Crystals of two elements: density and volume per atom

Using RPBE+D3 in GPAW 26.7.0, the density and volume per atom were calculated for 12 crystals of two elements, and the results are tabulated below. The mean atomic mass is fixed by the formula and does not depend on the calculations.

```
crystal,density (g/cm³),volume per atom (Å³),mean atomic mass (u)
FePt (P4/mmm),14.9,14.0,125.46
TiSe2 (CdI2 type),5.2,21.9,68.60
SnO2 (rutile),6.7,12.5,50.24
PtSe2 (CdI2 type),9.8,20.0,117.67
MoTe2 (P6_3/mmc),7.6,25.6,117.05
TiAs (P6_3/mmc),5.9,17.2,61.39
SnS2 (CdI2 type),4.3,23.4,60.94
GaP (wurtzite),4.0,21.1,50.35
TiAu (WC type),11.8,17.2,122.42
SnSe2 (CdI2 type),5.6,27.3,92.22
TiO2 (P4_2/mnm),4.1,10.7,26.62
MoSe2 (P6_3/mmc),6.8,20.8,84.63
```

Values of volume per atom range from 10.7 Å³ for TiO2 to 27.3 Å³ for SnSe2. No clear link between the volume per atom and the density appears in these data. For reference, density is mean atomic mass divided by volume per atom, and with u and Å³ the conversion to g/cm³ is a factor of 1.6605.